# Table of change in volume per atom, density of states near the Fermi level and distance to the site's neighbours for tungsten-doped crystals

The table lists 7 tungsten-doped crystals. For each one it gives the change in volume per atom, density of states near the Fermi level and distance to the site's neighbours. All values were calculated with r2SCAN+rVV10 in the unnamed plane-wave code.

| crystal | crystal structure | defect | change in volume (%) | DOS within 0.4 eV of the Fermi level (states/eV per atom) | mean distance to neighbours (Å) |
|---|---|---|---|---|---|
| ZrRu | CsCl type | W-doped, cell of 32 atoms | -1.1 | 0.39 | 2.749 |
| Ti2MoSi2 | P4/mbm | W-doped, cell of 30 atoms | -0.1 | 0.44 | 2.560 |
| MoN | WC type | W-doped, cell of 36 atoms | 0.1 | 0.54 | 2.146 |
| CrIr3 | Cu3Au type | W-doped, cell of 32 atoms | 0.7 | 0.67 | 2.699 |
| Fe | bcc | W-doped, cell of 32 atoms | 0.0 | 0.72 | 2.507 |
| Cr23C6 | Fm-3m | W-doped, cell of 29 atoms | 1.5 | 0.78 | 2.578 |
| Co | fcc | W-doped, cell of 27 atoms | 1.6 | 0.78 | 2.521 |

As a rule, a larger change in volume per atom comes with a higher density of states near the Fermi level. There may be exceptions. The trend is not strict. For W-doped MoN the change in volume per atom is 0.1 %, for W-doped Fe it is 0.0 %. So W-doped MoN has the larger change in volume per atom. But the density of states near the Fermi level of W-doped MoN (0.54 states/eV per atom) is lower than that of W-doped Fe (0.72 states/eV per atom).